The table lists density of states near the Fermi level and substitution energy for 7 point defects in crystals that contain tin, calculated with r2SCAN+rVV10 in VASP 6.6.1.

| crystal | crystal structure | defect | DOS within 0.4 eV of the Fermi level (states/eV per atom) | substitution energy (eV) |
|---|---|---|---|---|
| Sn3Te4 | R-3m | As-doped, cell of 28 atoms | 0.458 | 0.744 |
| PtSnSe4 | P-3m1 | W-doped, cell of 24 atoms | 0.284 | 0.753 |
| NbW2SnS8 | P-6m2 | Se-doped, cell of 36 atoms | 0.217 | 0.480 |
| GeSn6C5 | P3m1 | N-doped, cell of 36 atoms | 0.215 | −0.336 |
| Ge2SnSb2Te6 | R3m | Cu-doped, cell of 33 atoms | 0.161 | 0.059 |
| GeSn | P3m1 | Pb-doped, cell of 24 atoms | 0.129 | 0.544 |
| SnO | P4/nmm | Br-doped, cell of 32 atoms | 0.109 | 4.050 |

Of all entries, As-doped Sn3Te4 has the highest density of states near the Fermi level, at 0.458 states/eV per atom, and Br-doped SnO the lowest, at 0.109 states/eV per atom. Sorting by the density of states near the Fermi level gives no clear trend in the substitution energy. The defects are neutral, and their energies are for atoms exchanged with the pure elements.